Table: density of states near the Fermi level, change in volume per atom and distance to the site's neighbours for point defects in crystals that contain niobium

Below are 6 point defects in crystals that contain niobium with their density of states near the Fermi level, change in volume per atom and distance to the site's neighbours. The values were calculated with r2SCAN, using VASP 6.6.1.

```
crystal,crystal structure,defect,DOS within 0.4 eV of the Fermi level (states/eV per atom),change in volume (%),mean distance to neighbours (Å)
TaNb3N4,Cm,"C-doped, cell of 24 atoms",0.252,0.385,2.229
Ta6NbC7,R-3m,4.76% Si,0.318,2.415,2.442
TiNbCo6,P4/mmm,"Ta-doped, cell of 32 atoms",1.019,0.022,2.539
TaNbCo3Cu3,P-6m2,16.7% Mn,0.624,-0.662,2.573
Nb3Sn,Pm-3n,12.5% Zn,1.119,-1.054,2.896
ZrHf4NbN6,P3m1,25% Pb,0.276,13.572,3.103
```

There is a tendency for the change in volume per atom to be smaller in crystals whose density of states near the Fermi level is higher. Ta6NbC7 with 4.76% Si and C-doped TaNb3N4 go against this. The density of states near the Fermi level of Ta6NbC7 with 4.76% Si is higher (0.318 states/eV per atom against 0.252 states/eV per atom), but its change in volume per atom is larger (2.415 % against 0.385 %). ZrHf4NbN6 with 25% Pb has the largest change in volume per atom in the table (13.572 %). The smallest change in volume per atom belongs to Nb3Sn with 12.5% Zn (-1.054 %).